**Computed values of formation energy, Poisson's ratio, Young's modulus and volume per atom for crystals of space group Cm**

My calculations with PET-OMat-S+D3(BJ) in UPET gave the formation energy, Poisson's ratio, Young's modulus and volume per atom of the 8 crystals of space group Cm shown in the table.

```
crystal        formation energy (eV/atom)  Poisson's ratio  Young's modulus (GPa)  volume per atom (Å³)
TaNb2N3                           −1.2360            0.230                  554.5                 10.83
Zr2Hf3SeS9                        −1.6552            0.221                   68.6                 21.95
Ga3InSbAs3                        −0.1944            0.267                   80.8                 25.68
Al3In3Bi3As2P                     −0.0244            0.288                   61.9                 29.73
BiSb2AsS6                         −0.3047            0.294                   29.9                 23.56
Ga8TeSe6S                         −0.5343            0.246                   45.5                 24.76
Al4B3P7                           −0.3461            0.242                  172.0                 16.06
Na4SeS5                           −0.8019            0.319                   33.0                 20.63
```

I found the highest Young's modulus for TaNb2N3, at 554.5 GPa, while the lowest belongs to BiSb2AsS6, at 29.9 GPa. When I compared the Young's modulus with the Poisson's ratio, a higher Young's modulus was most of the time linked to a lower Poisson's ratio. An example that breaks the pattern is Al4B3P7 compared with Zr2Hf3SeS9. Its Young's modulus (172.0 GPa) is higher than that of Zr2Hf3SeS9 (68.6 GPa), and still its Poisson's ratio (0.242) is higher than the 0.221 of Zr2Hf3SeS9. The 4 crystals that contain sulfur have a mean Young's modulus of 44.2 GPa, while the others have a mean of 217.3 GPa.